Crystals of space group R32: shear modulus and bulk modulus

All values in this table were calculated with PET-OMat-S, using UPET. It covers the shear modulus and bulk modulus of 14 crystals of space group R32.

```
crystal	shear modulus (GPa)	bulk modulus (GPa)
InAu6Bi5	10.8	69
K3ZnHg2Sb3	12.6	21
GeO2	15.0	43
Pd6Te5Se	16.8	93
Zr3Ti2Al	37.7	91
Ni3SeS	45.7	115
Nb5Mo3	49.2	199
Nb3Cr3Ga2	61.0	163
Ta3Nb3Sb2	66.8	165
TiCo5	71.0	171
Ta3P2C	106.4	221
Co5Os	116.6	162
Mn3Fe8Co	124.8	175
W3P2C	142.9	266
```

A higher bulk modulus mostly went together with a higher shear modulus. Against the tendency, Nb5Mo3 shows a higher bulk modulus than Co5Os (199 GPa vs. 162 GPa), while its shear modulus is lower (49.2 GPa vs. 116.6 GPa). The upper end of the bulk modulus range was 266 GPa, for W3P2C. The lower end was 21 GPa, for K3ZnHg2Sb3. The bulk modulus of Nb3Cr3Ga2 (163 GPa) was close to that of Co5Os (162 GPa), while the shear modulus differed markedly, at 61.0 GPa and 116.6 GPa.